## Crystals with the rock-salt structure: effective electron mass and band gap

For 6 crystals with the rock-salt structure, we calculated the effective electron mass and band gap with LDA, using Elk 10.4.9, and collect the results here. All crystal structures used here come from an earlier relaxation with PBE.

| crystal | electron mass (mₑ) | band gap (eV) |
|---|---|---|
| KBr | 0.37 | 3.91 |
| CsBr | 0.37 | 3.88 |
| RbBr | 0.37 | 3.79 |
| PbTe | 0.13 | 0.74 |
| PbS | 0.14 | 0.35 |
| PbSe | 0.12 | 0.32 |

Taken as a group, the 3 crystals that contain lead have a mean effective electron mass of 0.13 mₑ, while the others have one of 0.37 mₑ. Looking across the table, effective electron mass and band gap mostly move together, a larger effective electron mass usually meaning a larger band gap. Compare PbS and PbTe: PbS has the larger effective electron mass, 0.14 mₑ against 0.13 mₑ, yet its band gap of 0.35 eV is smaller than the 0.74 eV found for PbTe.